### Lattice parameter a, maximum zone-centre phonon frequency without LO shift, heat capacity at 300 K and Debye temperature for a set of crystals with the half-Heusler structure

The table below lists lattice parameter a, maximum zone-centre phonon frequency without LO shift, heat capacity at 300 K and Debye temperature for 13 crystals with the half-Heusler structure. All values were calculated at the PBEsol level with VASP.

```
crystal  a (Å)  max. phonon at Γ, no LO shift (cm⁻¹)  isobaric heat capacity at 300 K (J/(K·mol of atoms))  elastic Debye temperature (K)
CaAuAs   6.488                                   210                                                 24.96                         189.16
LiCdBi   6.801                                   221                                                 24.36                         178.98
NbRuSi   5.855                                   268                                                 23.91                         359.77
ZrNiSn   6.070                                   231                                                 23.67                         394.31
TaRuSb   6.123                                   235                                                 23.66                         317.33
NbFeBi   6.006                                   250                                                 23.49                         302.94
TiIrSb   6.106                                   229                                                 23.47                         317.40
NiSiGe   5.539                                   274                                                 23.29                         357.54
PtRhSi   5.602                                   364                                                 22.80                         359.94
NbFeAs   5.633                                   290                                                 22.62                         475.89
LiZnP    5.677                                   378                                                 22.04                         507.09
TiNiSi   5.515                                   344                                                 21.72                         595.58
LiZnN    4.859                                   483                                                 19.41                         668.39
```

In this table the Debye temperature is highest for LiZnN and lowest for LiCdBi, with values of 668.39 K and 178.98 K. A higher Debye temperature mostly goes with a higher maximum zone-centre phonon frequency without LO shift in this set.

The tendency does not hold for ZrNiSn compared with NiSiGe. With a higher Debye temperature (394.31 K, against 357.54 K for NiSiGe), ZrNiSn has a lower maximum zone-centre phonon frequency without LO shift, 231 cm⁻¹ against 274 cm⁻¹. A further exception is TiIrSb. Its Debye temperature is higher than that of NbFeBi (317.40 K against 302.94 K), yet its maximum zone-centre phonon frequency without LO shift is lower (229 cm⁻¹ against 250 cm⁻¹).